For 17 films that contain hafnium, we calculated the mean nearest-neighbour distance and surface energy with SevenNet-0, using SevenNet, and collect the results in the following table.

```
crystal,crystal structure,film,mean nearest-neighbour distance (Å),surface energy (J/m²)
HfTi2CN2(010),Imm2,4.3 Å,2.0135,1.520
HfNb2O6(001),P4_2/mnm,13.4 Å,2.0152,1.029
Hf2Ti2NbN5(010),Imm2,4.4 Å,2.0192,1.337
HfO2(010),Pnma,9.9 Å,2.0256,0.983
BaHfO2(11-20),R3m,5.5 Å,2.1289,0.037
ZrHf2CN(11-20),R3m,8.1 Å,2.1520,2.055
ZrHf3N4(100),Imm2,6.3 Å,2.1594,2.066
HfNbC2(11-20),R-3m,8.0 Å,2.1795,2.901
Hf2SiC(100),Imm2,7.7 Å,2.1822,1.976
ZrHf2CN2(010),Imm2,9.1 Å,2.2189,1.314
ScHf2C3(10-10),P-3m1,11.3 Å,2.2377,3.368
HfCoIrSi2(110),Cmme,7.1 Å,2.3604,1.653
HfNi2Sb(10-10),P6_3/mmc,7.3 Å,2.4564,1.595
HfPbS3(010),Pnma,5.7 Å,2.4812,0.478
HfMnGe(10-10),P-62m,11.3 Å,2.5595,1.918
HfPtBi(110),I4mm,4.8 Å,2.7451,0.756
Zr3Hf(11-20),P-6m2,4.8 Å,2.9414,1.496
```

For these crystals, the mean nearest-neighbour distance and the surface energy appear to vary independently of each other. Of all entries, ScHf2C3(10-10) shows the highest surface energy, at 3.368 J/m², while BaHfO2(11-20) shows the lowest surface energy, at 0.037 J/m². For the 3 crystals that contain oxygen, the mean surface energy comes to 0.683 J/m². The other crystals give a mean of 1.745 J/m².